Films that contain germanium and their work function and density of states near the Fermi level

Calculations with LDA in VASP 6.6.1 provide the work function and density of states near the Fermi level of 13 films that contain germanium, which are given in the table below. The crystal structures had been relaxed with PBE before these calculations.

| crystal | crystal structure | film | work function (eV) | DOS within 0.2 eV of the Fermi level (states/eV per atom) |
|---|---|---|---|---|
| Ti2W5Si5Ge3(100) | – | 8 Å, Ti at the surface | 4.399 | 0.621 |
| TiMoSi2Ge2(110) | F222 | 8.4 Å | 4.497 | 0.600 |
| LiAg2Ge(110) | Heusler | 9.1 Å | 4.498 | 0.337 |
| GeSn(100) | Pmm2 | 15.3 Å, H-capped | 4.525 | 0.018 |
| MoGe(10-10) | P6/mmm | 6.2 Å | 4.596 | 0.795 |
| W3Si5Ge(010) | Fmm2 | 13.8 Å | 4.641 | 0.499 |
| W2SiGe3(010) | Amm2 | 9.4 Å | 4.704 | 0.584 |
| NiPdGe2(100) | Pmn2_1 | 7.1 Å | 4.792 | 0.475 |
| Pd2SiGe(100) | Pmn2_1 | 5.2 Å | 4.810 | 0.371 |
| MnGe(001) | P2_13 | 4.8 Å | 4.819 | 0.974 |
| PdGe(001) | Pnma | 9.5 Å | 4.853 | 0.518 |
| PtIrGe2(010) | Pmc2_1 | 18.8 Å | 5.099 | 0.205 |
| Pt2W5Si5Ge3(100) | – | 8 Å, Pt at the surface | 5.139 | 0.749 |

The density of states near the Fermi level is highest for MnGe(001), at 0.974 states/eV per atom, and lowest for GeSn(100), at 0.018 states/eV per atom. The density of states near the Fermi level does not follow the work function in any evident way here.